### Crystals of three elements and their maximum atomic spin moments

We look at the maximum atomic spin moments of 11 crystals of three elements. The numbers are calculated, not measured. The method is r2SCAN, and the program is the unnamed code. The crystal structures were relaxed beforehand with PBE. Mean atomic mass needs no calculation of the crystal. The formula fixes it.

| crystal | structure | max. spin moment of an atom (μB) | mean atomic mass (u) |
|---|---|---|---|
| MgCuO2 | Cm | 0.645 | 30 |
| Al7Co4Cu3 | P3m1 | 1.532 | 44 |
| YZr2V | P3m1 | 1.739 | 81 |
| Co4PtGe | P-6m2 | 2.039 | 84 |
| Fe2WB3 | Amm2 | 2.142 | 55 |
| Fe3NiPt | P2/m | 3.079 | 84 |
| Mn3SnP | R-3m | 3.130 | 63 |
| FeNiPt | I4mm | 3.255 | 103 |
| MnFe2Ge | R-3m | 3.265 | 60 |
| FeGeO3 | C2/c | 3.434 | 35 |
| Mn2P2O7 | C2/m | 4.243 | 26 |

The maximum atomic spin moment is largest for Mn2P2O7 (4.243 μB). It is smallest for MgCuO2 (0.645 μB). Compare the mean atomic mass with the maximum atomic spin moment. No clear pattern connects the two in this table. The 3 crystals that contain manganese have a mean maximum atomic spin moment of 3.546 μB. The others have a mean of 2.233 μB.